**Transverse speed of sound, minimum optical phonon frequency, density and shear modulus for a set of crystals of space group P4/mmm**

For 12 crystals of space group P4/mmm, the transverse speed of sound, minimum optical phonon frequency, density and shear modulus were calculated in VASP at the PBEsol level and are listed below.

| crystal | transverse speed of sound (km/s) | min. optical phonon at Γ (cm⁻¹) | density (g/cm³) | shear modulus (GPa) |
|---|---|---|---|---|
| AlCuIr2 | 2.668 | 72.7 | 15.12 | 107.6 |
| Hf3TiN4 | 3.793 | 105.5 | 12.16 | 174.9 |
| FeNiPd2 | 2.885 | 133.1 | 10.50 | 87.4 |
| FePd | 2.959 | 174.9 | 10.32 | 90.8 |
| ZrHfCN | 4.370 | 187.0 | 10.21 | 195.0 |
| Cd3SnTe4 | 1.834 | 20.9 | 7.18 | 24.1 |
| NaTi2BiO6 | 3.820 | -164.4 | 6.11 | 89.2 |
| Zr2PC | 4.441 | 123.0 | 6.06 | 119.4 |
| Cd3SnS4 | 2.416 | 42.8 | 5.87 | 34.3 |
| LaScAl2O6 | 4.816 | -239.1 | 5.50 | 127.6 |
| KCu4S3 | 2.108 | 57.3 | 4.83 | 21.5 |
| ScAlAs2 | 3.044 | -38.5 | 4.77 | 44.2 |

Of all entries, ZrHfCN has the highest shear modulus at 195.0 GPa, while KCu4S3 has the lowest at 21.5 GPa. By and large, transverse speed of sound increases along with shear modulus across these crystals. Compare AlCuIr2 with ScAlAs2. The shear modulus of AlCuIr2 is higher (107.6 GPa against 44.2 GPa), yet its transverse speed of sound (2.668 km/s) is lower than that of ScAlAs2 (3.044 km/s). Another departure from the trend involves Hf3TiN4 and Zr2PC. Although the shear modulus of Hf3TiN4 is higher (174.9 GPa versus 119.4 GPa), its transverse speed of sound of 3.793 km/s is lower than the value of 4.441 km/s for Zr2PC.

Reading the table: phonon frequencies listed as negative are imaginary frequencies. Where one appears, the structure is not stable in this form. Calculations of this kind do not show whether all of these crystals can be made, and some exist only on paper.